# Computed minimum direct gaps of selected crystals that contain strontium

Calculations with TASK in GPAW provide the minimum direct gaps of the 10 crystals that contain strontium compiled below. The calculations used structures previously relaxed with HSE06. The mean atomic mass requires no calculation, since it is fixed by the chemical formula.

```
crystal           structure  minimum direct gap (eV)  mean atomic mass (u)
SrCaF4               P4/mmm                   10.256                    34
SrSiO3     cubic perovskite                    5.959                    33
SrCaO2                 R-3m                    5.253                    40
SrZrO3               I4/mcm                    4.987                    45
Sr3CaO4               Pm-3m                    4.953                    46
BaSrSnO4             Cmc2_1                    4.490                    58
SrO               CsCl type                    4.362                    52
BaSr3O4               Pm-3m                    3.967                    58
SrAu2SiS4              I222                    3.208                    80
SrSc2HfO6            P4/mmm                    2.684                    45
```

For the majority of entries, a larger minimum direct gap is accompanied by a lower mean atomic mass. BaSrSnO4 and SrSc2HfO6 run counter to this trend. The minimum direct gap is 4.490 eV for BaSrSnO4 and 2.684 eV for SrSc2HfO6, whereas the mean atomic mass is 58 u and 45 u, so that the mean atomic mass of BaSrSnO4 is higher despite its larger minimum direct gap.